## Table of band gaps for crystals that contain copper

The 9 crystals that contain copper below are listed with their band gaps, computed by WC in FLEUR MaX-R8.1. Crystal structures were relaxed beforehand with HSE06. The mean atomic mass is fixed by the formula and does not depend on the calculations.

| crystal | mean atomic mass (u) | band gap (eV) |
|---|---|---|
| AlCuO2 (R-3m) | 31 | 1.895 |
| AlCuO2 (P6_3/mmc) | 31 | 1.939 |
| AlCuS2 (P6_3/mmc) | 39 | 1.358 |
| Al2CuAsS2 (I-4m2) | 43 | 0.847 |
| Sc2CuAgS4 (P222_1) | 49 | 1.262 |
| GaInCu2S4 (I-4) | 55 | 0.354 |
| Ga3CuP2Se2 (P-4m2) | 62 | 0.329 |
| Al2CuAsTe2 (I-4m2) | 75 | 0.787 |
| AlCuTe2 (I-42d) | 86 | 1.065 |

- Extremes of band gap: maximum 1.939 eV (AlCuO2 (P6_3/mmc)), minimum 0.329 eV (Ga3CuP2Se2).
- A larger band gap mostly goes with a lower mean atomic mass in these crystals.
- Counter to this, AlCuTe2 combines a larger band gap than GaInCu2S4 (1.065 eV against 0.354 eV) with a higher mean atomic mass (86 u against 55 u).

These results do not establish that every crystal listed can be made. Some of the crystals exist only on paper.